## Formation energies for a set of crystals of space group Cm

The table lists the formation energies of 10 crystals of space group Cm, calculated with PBE+D3(BJ) in VASP 6.6.1. No calculation is needed for the mean atomic mass, which follows from the composition given by the formula.

\begin{tabular}{lrr}
\hline
crystal & mean atomic mass (u) & formation energy (eV/atom) \\
\hline
Sb6Te6Se2S & 112 & -0.164 \\
GeSnBi4Te8 & 146 & -0.213 \\
BiSbI & 153 & -0.248 \\
Sb4Se5S & 91 & -0.279 \\
BiSbBr & 137 & -0.328 \\
BiSbCl & 122 & -0.371 \\
Sn2Se3S & 84 & -0.402 \\
GaCuIBr3 & 83 & -0.670 \\
TaNbWSe5S & 98 & -0.808 \\
NbReSe2S2 & 84 & -0.841 \\
\hline
\end{tabular}

The highest formation energy in the table belongs to Sb6Te6Se2S (-0.164 eV/atom), the lowest formation energy to NbReSe2S2 (-0.841 eV/atom). Mean atomic mass and formation energy are positively correlated in this set: crystals whose mean atomic mass is higher mostly have a higher formation energy. BiSbI and Sb6Te6Se2S run counter to this tendency. With 153 u, BiSbI has a higher mean atomic mass than Sb6Te6Se2S with 112 u, but a lower formation energy: -0.248 eV/atom compared with -0.164 eV/atom. Likewise, BiSbCl combines a higher mean atomic mass than Sb4Se5S (122 u versus 91 u) with a lower formation energy (-0.371 eV/atom versus -0.279 eV/atom). In the series BiSbCl -0.371 eV/atom, BiSbBr -0.328 eV/atom, BiSbI -0.248 eV/atom, in which a single element is replaced by those below it in the same group, the formation energy increases at every step.

These calculations say nothing about whether all of the crystals can be made, and some exist only on paper.